For 13 films with (100) faces, the following table gives the work function and density of states near the Fermi level. All values were calculated with PBE, using GPAW 26.7.0 with local orbitals.

| crystal | crystal structure | film | work function (eV) | DOS within 0.2 eV of the Fermi level (states/eV per atom) |
|---|---|---|---|---|
| TiVGe2(100) | Immm | 5.3 Å | 4.2 | 1.1 |
| FeCl2(100) | rutile | 14.8 Å | 5.3 | 1.1 |
| RuWO4(100) | Cmmm | 3.4 Å | 6.0 | 1.0 |
| W2Mo(100) | C2/m | 9.5 Å | 4.0 | 1.0 |
| Nb2GeSe(100) | Imm2 | 6.9 Å | 4.4 | 0.9 |
| IrSi(100) | Pnma | 16.7 Å | 5.0 | 0.5 |
| TiWO4(100) | I-4m2 | 3.9 Å | 4.2 | 0.5 |
| Pt2SiGe(100) | Pmn2_1 | 9.1 Å | 4.8 | 0.4 |
| Al2Cd(100) | I4/mmm | 9.1 Å | 3.9 | 0.4 |
| Ag3Pd(100) | Pnnm | 10.0 Å | 4.5 | 0.3 |
| AgAu5(100) | C2/m | 7.2 Å | 4.8 | 0.3 |
| Li3Be5In2As5(100) | – | 9 Å, In at the surface | 4.1 | 0.2 |
| Li3Zn2Be5As5(100) | – | 9 Å, Zn at the surface | 4.3 | 0.2 |

Of all the crystals listed, RuWO4(100) has the largest work function (6.0 eV) and Al2Cd(100) the smallest (3.9 eV). There is no obvious connection here between work function and density of states near the Fermi level.